# Films with (11-20) faces: surface energy and mean nearest-neighbour distance

The surface energy and mean nearest-neighbour distance given here for 9 films with (11-20) faces are computed values. They come from MEAM calculations carried out with LAMMPS.

<table>
<tr><th>crystal</th><th>crystal structure</th><th>film</th><th>surface energy (J/m²)</th><th>mean nearest-neighbour distance (Å)</th></tr>
<tr><td>Si3C(11-20)</td><td>P3m1</td><td>10.1 Å</td><td>2.2</td><td>2.033</td></tr>
<tr><td>Nb4C3(11-20)</td><td>R-3m</td><td>7.8 Å</td><td>2.5</td><td>2.143</td></tr>
<tr><td>FeCo(11-20)</td><td>WC type</td><td>3.7 Å</td><td>2.4</td><td>2.388</td></tr>
<tr><td>NiCu(11-20)</td><td>R-3m</td><td>3.7 Å</td><td>1.6</td><td>2.424</td></tr>
<tr><td>Co2Pd(11-20)</td><td>CdI2 type</td><td>5.3 Å</td><td>2.1</td><td>2.429</td></tr>
<tr><td>Ni2Cu(11-20)</td><td>CdI2 type</td><td>6.3 Å</td><td>1.8</td><td>2.447</td></tr>
<tr><td>NiPd(11-20)</td><td>R-3m</td><td>6.7 Å</td><td>1.7</td><td>2.530</td></tr>
<tr><td>Rh(11-20)</td><td>hcp</td><td>5.5 Å</td><td>2.9</td><td>2.660</td></tr>
<tr><td>Zr(11-20)</td><td>hcp</td><td>4.8 Å</td><td>2.5</td><td>3.017</td></tr>
</table>

Of all crystals listed, Rh(11-20) has the highest surface energy (2.9 J/m²). NiCu(11-20) has the lowest surface energy (1.6 J/m²). The data give no sign of a systematic connection between surface energy and mean nearest-neighbour distance. The 3 crystals that contain nickel have a mean surface energy of 1.7 J/m². For the others, the mean is 2.4 J/m².